Densities of states near the Fermi level computed for a set of crystals that contain cadmium

This table holds the densities of states near the Fermi level for 14 crystals that contain cadmium. None of it is measured: the numbers were computed with revPBE, using FLEUR. The crystal structures were relaxed beforehand with PBE, not with the method used for these values. We list the mean atomic mass for reference only, since it comes from the formula and not from the calculations.

| crystal | structure | DOS within 0.2 eV of the Fermi level (states/eV per atom) | mean atomic mass (u) |
|---|---|---|---|
| ScCdAg2 | Heusler | 0.67 | 93.28 |
| CdNi2Au2Ge | P-6m2 | 0.63 | 116.06 |
| CdCuS2 | R3m | 0.60 | 60.02 |
| CdNi2Ag2Ge | P-6m2 | 0.54 | 86.36 |
| CdNi2Cu2Ge | P-6m2 | 0.52 | 71.59 |
| Ti2CdN2 | P4mm | 0.52 | 47.23 |
| Ca2Cd3Si | R-3m | 0.48 | 74.25 |
| CdAg2 | cubic Laves | 0.32 | 109.38 |
| CaLi4CdSn2 | R-3m | 0.27 | 52.21 |
| InCd2N | Cmcm | 0.26 | 88.41 |
| InCd2P | Cmcm | 0.24 | 92.65 |
| CaLi4CdGe2 | R-3m | 0.24 | 40.69 |
| CaLi4CdSi2 | R-3m | 0.21 | 29.55 |
| CdPbTeS | P4/mmm | 0.14 | 119.82 |

Of all the entries, ScCdAg2 has the highest density of states near the Fermi level, at 0.67 states/eV per atom, and CdPbTeS has the lowest, at 0.14 states/eV per atom. Knowing the density of states near the Fermi level of a crystal here does not tell you much about its mean atomic mass. Each step down the group in CaLi4CdSi2 0.21 states/eV per atom, CaLi4CdGe2 0.24 states/eV per atom, CaLi4CdSn2 0.27 states/eV per atom brings a higher value of the density of states near the Fermi level.